### Minimum optical phonon frequency, density of states near the Fermi level and maximum zone-centre phonon frequency without LO shift calculated for crystals of space group I4/mmm

The table below gives the minimum optical phonon frequency, density of states near the Fermi level and maximum zone-centre phonon frequency without LO shift of 14 crystals of space group I4/mmm. All values were obtained from AM05 calculations carried out in SIESTA.

```
crystal   min. optical phonon at Γ (cm⁻¹)  DOS within 0.2 eV of the Fermi level (states/eV per atom)  max. phonon at Γ, no LO shift (cm⁻¹)
Ga2SeO2                            -99.47                                                       0.19                                642.67
YSc2N3                              63.90                                                       0.03                                590.08
CaPd2P2                             90.11                                                       0.35                                466.17
LaPd2P2                             97.25                                                       0.30                                403.23
AlPt2                               81.07                                                       0.37                                358.35
AlRh2                              127.99                                                       1.18                                355.50
BaAl4                               81.78                                                       0.27                                351.31
LaFe2As2                           127.36                                                       0.71                                325.94
CaLi2                              183.92                                                       0.77                                306.97
CaAl2                              178.52                                                       0.46                                274.27
NaGa4                               48.80                                                       0.20                                256.57
AlCd2                              102.93                                                       0.35                                245.29
CaCd2                              110.40                                                       0.42                                171.73
Hf2Ag                              113.51                                                       0.41                                162.54
```

A higher density of states near the Fermi level is, on the whole, accompanied by a higher minimum optical phonon frequency. This tendency is not without exceptions. AlPt2 has a higher density of states near the Fermi level than LaPd2P2 (0.37 states/eV per atom against 0.30 states/eV per atom), yet its minimum optical phonon frequency is lower (81.07 cm⁻¹ against 97.25 cm⁻¹). The highest density of states near the Fermi level in the table is that of AlRh2 (1.18 states/eV per atom), and the lowest is that of YSc2N3 (0.03 states/eV per atom).

By convention, imaginary phonon frequencies are reported here as negative numbers, and their appearance signals that the structure is not stable in this form.